For 6 point defects in crystals that contain hafnium, we calculated the maximum gap near the Fermi level and maximum atomic spin moment with LDA, running SIESTA. Here is what came out. All geometries come from an earlier relaxation with PBE+D3(BJ).

```
crystal,crystal structure,defect,max. gap near the Fermi level (eV),max. spin moment of an atom (μB)
ZrHfN2Cl2,R3m,"Zr interstitial, cell of 25 atoms",1.797,1.22
HfCl4,P2/c,"S-doped, cell of 30 atoms",2.696,0.70
HfTiCl8,P2,"Nb-doped, cell of 40 atoms",2.303,0.63
HfNCl,R-3m,"F interstitial, cell of 25 atoms",1.903,0.40
HfSnS4,P3m1,6.25% P,0.615,0.39
ZrHfS4,P-3m1,"S vacancy (site 3 of 4), cell of 35 atoms",0.597,0.00
```

Of the crystals in the table, the Zr interstitial in ZrHfN2Cl2 has the largest maximum atomic spin moment, at 1.22 μB, and the S vacancy in ZrHfS4 the smallest, at 0.00 μB. Where the maximum gap near the Fermi level is larger, the maximum atomic spin moment is usually larger too. The trend does not hold for Nb-doped HfTiCl8 compared with the Zr interstitial in ZrHfN2Cl2. With 2.303 eV against 1.797 eV, Nb-doped HfTiCl8 has the larger maximum gap near the Fermi level, but its maximum atomic spin moment of 0.63 μB is smaller than that of the Zr interstitial in ZrHfN2Cl2, which is 1.22 μB.